The table lists the volume per atom, elastic constant C12, elastic constant C44 and shear modulus of 11 crystals of two elements. All values were calculated with MACE-MPA-0 in MACE 0.3.16.

| crystal | structure | volume per atom (Å³) | C12 (GPa) | C44 (GPa) | shear modulus (GPa) |
|---|---|---|---|---|---|
| Si3Sn | R-3m | 23.8 | 60.27 | 28.80 | 30.63 |
| HgO | zinc blende | 18.7 | 80.74 | 11.98 | 5.23 |
| NiMo3 | Pm-3n | 14.7 | 189.36 | 74.61 | 94.62 |
| CdF2 | fluorite | 13.8 | 55.99 | 13.88 | 23.21 |
| CdO | rock salt | 13.6 | 94.88 | 42.18 | 42.14 |
| NiPd | WC type | 13.4 | 137.45 | 56.54 | 65.05 |
| Ga4C3 | R-3m | 12.4 | 127.16 | 56.71 | 61.92 |
| Co2Cu3 | R-3m | 11.5 | 127.56 | 57.18 | 70.04 |
| NbO2 | Pa-3 | 11.2 | 202.28 | 52.33 | 59.55 |
| VC | rock salt | 9.0 | 169.27 | 158.08 | 197.17 |
| BeO | wurtzite | 7.1 | 119.12 | 101.09 | 123.42 |

Compare the volume per atom with the elastic constant C44. Where the volume per atom is larger, the elastic constant C44 tends to be lower. An exception is NiMo3. Its volume per atom of 14.7 Å³ is larger than the 11.2 Å³ of NbO2. Its elastic constant C44 of 74.61 GPa is higher than the 52.33 GPa of NbO2. The largest volume per atom in the table belongs to Si3Sn, at 23.8 Å³. The smallest belongs to BeO, at 7.1 Å³.